## Band gaps: results for crystals that contain potassium

We ran PW91 calculations in PySCF for 12 crystals that contain potassium. The table shows the resulting band gaps. The structures were relaxed beforehand with PBE. The mean atomic mass was not computed. It is taken from each formula.

| crystal | structure | band gap (eV) | mean atomic mass (u) |
|---|---|---|---|
| K2ReBr3Cl3 | R3m | 1.068 | 68 |
| CsKAgSbCl6 | F-43m | 1.322 | 61 |
| K4Ag2AsP | Amm2 | 1.241 | 60 |
| KMgF3 | cubic perovskite | 6.977 | 24 |
| K2BaSi4 | Ima2 | 1.164 | 47 |
| RbKAl2Ge2O8 | P3 | 3.586 | 32 |
| K2Hg3Ge2S8 | C2 | 1.508 | 72 |
| K2AgAs | Cmcm | 1.119 | 65 |
| KNbO3 | Amm2 | 2.120 | 36 |
| KAu2 | P6_3/mmc | 0.000 | 144 |
| K2AgSbCl6 | Fm-3m | 1.286 | 52 |
| K2PtBr6 | Fm-3m | 1.074 | 84 |

- Of all crystals here, KMgF3 has the largest band gap (6.977 eV) and KAu2 the smallest band gap (0.000 eV).
- The mean atomic mass and the band gap mostly run against each other: a higher mean atomic mass usually means a smaller band gap.
- K2Hg3Ge2S8 is an exception. Its mean atomic mass is higher than that of K2BaSi4 (72 u against 47 u), but its band gap is larger (1.508 eV against 1.164 eV).